For 6 crystals of space group P2_1/m, the table reports the minimum direct gaps, computed at the HSE06@PBE level in GPAW. All calculations start from structures previously relaxed with PBE. The column of mean atomic mass is computed from composition, not from the calculations.

| crystal | minimum direct gap (eV) | mean atomic mass (u) |
|---|---|---|
| Li4H3ClO3 | 6.41 | 10.38 |
| Li4H3BrO3 | 6.15 | 14.43 |
| Li4H3IO3 | 5.47 | 18.70 |
| Mg3ZnO4 | 5.01 | 25.29 |
| BaTeCNCl | 3.57 | 65.28 |
| ZrHfSe4 | 1.54 | 97.60 |

The minimum direct gap ranges from 1.54 eV for ZrHfSe4 to 6.41 eV for Li4H3ClO3. Ranking the crystals by the minimum direct gap gives precisely the opposite sequence to ranking them by the mean atomic mass. The mean minimum direct gap is 6.01 eV for the 3 crystals that contain hydrogen and 3.37 eV for the rest of the table. For Li4H3ClO3 6.41 eV, Li4H3BrO3 6.15 eV, Li4H3IO3 5.47 eV, where one element descends its group, every step brings a decrease in the minimum direct gap.